Calculated density and volume per atom for crystals that contain tin

This page collects 11 crystals that contain tin together with their density and volume per atom, which we calculated with SevenNet-0 using SevenNet. While the other values are calculated, the mean atomic mass is read off from the composition given by the formula.

```
crystal           structure  density (g/cm³)  mean atomic mass (u)  volume per atom (Å³)
PtSn4                  Ccce             8.97                133.98                  24.8
Cs2CdSnI6              P4/m             4.50                125.83                  46.5
CsSnBr3    cubic perovskite             3.98                 98.27                  41.0
Sn2SeS                 Pmm2             5.36                 87.11                  27.0
SiGeSn2                Imm2             4.87                 84.53                  28.8
MnNiRhSn              F-43m             9.38                 83.81                  14.8
Ni2CuSn                 R3m             9.30                 74.91                  13.4
SnP               rock salt             5.69                 74.84                  21.8
SnF2               P4_12_12             4.49                 52.24                  19.3
Sr2RuSnO6            P4/mbm             6.18                 49.10                  13.2
Si11Sn                 C222             3.61                 35.64                  16.4
```

There is a general tendency for the volume per atom to be larger in crystals whose mean atomic mass is higher, with some exceptions. One exception to this is PtSn4, which has a higher mean atomic mass than CsSnBr3 (133.98 u against 98.27 u), yet its volume per atom of 24.8 Å³ is smaller than the 41.0 Å³ of CsSnBr3. SiGeSn2 and MnNiRhSn have nearly the same mean atomic mass, 84.53 u and 83.81 u, yet their volume per atom differs clearly, at 28.8 Å³ and 14.8 Å³.